**Distance to the site's neighbours and change in volume per atom across point defects in crystals that contain cobalt**

Here we give calculated distance to the site's neighbours and change in volume per atom for 13 point defects in crystals that contain cobalt. All values come from MEAM runs in LAMMPS.

```
crystal       crystal structure                      defect  mean distance to neighbours (Å)  change in volume (%)
FeCo                  CsCl type  Cr-doped, cell of 32 atoms                             2.44                 -0.35
Mn2FeCo                    P4mm                      25% Ni                             2.46                  0.19
Fe5Co                      Cmmm                      25% Ni                             2.46                  0.12
Fe5Co3                    Im-3m  Ni-doped, cell of 32 atoms                             2.47                 -0.09
AlCo                  CsCl type                      25% Ni                             2.48                  0.39
Fe9Co7                    Pm-3m                    11.1% Mn                             2.48                  0.15
Fe4Co3Ni                  Im-3m  Mn-doped, cell of 32 atoms                             2.49                  0.19
Co                          fcc                     3.7% Mn                             2.51                  0.13
Mn2Fe2CoNi11               Pmmm  Cr-doped, cell of 32 atoms                             2.51                 -0.11
MnFeCo6                    Pmm2  Ni-doped, cell of 32 atoms                             2.52                  0.09
MnCo4Ni3                  P-4m2                    6.25% Fe                             2.52                  0.28
Fe2CoNi2                     Cm                      25% Mn                             2.53                  0.17
Al3Co                Cu3Au type                      25% Ni                             2.68                 -0.09
```

In this set, the change in volume per atom is largest for AlCo with 25% Ni (0.39 %) and smallest for Cr-doped FeCo (-0.35 %). Within this set, change in volume per atom and distance to the site's neighbours appear unrelated.